## Lattice parameter a and elastic constant C11 of crystals of space group I4_1/amd that contain nitrogen

The table lists 7 crystals of space group I4_1/amd that contain nitrogen with their lattice parameter a and elastic constant C11. All values were calculated with PET-OMat-S in UPET.

```
crystal,a (Å),C11 (GPa)
HfCdN2,4.5450,311.87
HfNiN2,4.4118,394.79
BaLi4N2,3.8893,127.76
ZrHfN2,4.5647,501.19
HfCuN2,4.2184,401.59
YScN2,4.7390,328.72
HfZnN2,4.3588,373.85
```

The largest lattice parameter a belongs to YScN2, with 4.7390 Å. The smallest lattice parameter a belongs to BaLi4N2, with 3.8893 Å. There is no clear link between lattice parameter a and elastic constant C11 in this table. A near match in lattice parameter a (4.5450 Å for HfCdN2, 4.5647 Å for ZrHfN2) does not mean a near match in elastic constant C11. Here it is 311.87 GPa against 501.19 GPa.